Crystals that contain tungsten compared by longitudinal speed of sound, mean nearest-neighbour distance and elastic constant C33

Each row of the table belongs to one of 12 crystals that contain tungsten and shows its longitudinal speed of sound, mean nearest-neighbour distance and elastic constant C33, as the unnamed code calculates them with PBEsol.

| crystal | structure | longitudinal speed of sound (km/s) | mean nearest-neighbour distance (Å) | C33 (GPa) |
|---|---|---|---|---|
| CdWN2 | P6_3/mmc | 5.08 | 2.1896 | 284 |
| Nb4WMo5 | P4/mmm | 6.00 | 2.7511 | 430 |
| VWCS | R3m | 5.87 | 2.1770 | 358 |
| W2N | P-31m | 5.59 | 2.0629 | 465 |
| WSi3C4 | P3m1 | 8.43 | 1.9014 | 526 |
| WN | NiAs type | 5.79 | 2.1717 | 521 |
| Al2PtW | P4/mmm | 5.07 | 2.6600 | 269 |
| MgWN2 | P6_3/mmc | 7.34 | 2.1240 | 540 |
| WSiC2 | P6_3mc | 6.76 | 1.9271 | 486 |
| TaWSi2Ge2 | P4mm | 6.13 | 2.6597 | 423 |
| TiIr2W | P4/mmm | 5.16 | 2.7261 | 457 |
| Ru4W | I4/m | 6.33 | 2.6479 | 487 |

When we move to crystals whose longitudinal speed of sound is higher, the elastic constant C33 mostly becomes higher too. The tendency does not hold for VWCS and TiIr2W. Although VWCS has a higher longitudinal speed of sound (5.87 km/s against 5.16 km/s), its elastic constant C33 is lower than that of TiIr2W (358 GPa against 457 GPa). Of all entries, MgWN2 has the highest elastic constant C33, at 540 GPa, and Al2PtW the lowest elastic constant C33, at 269 GPa.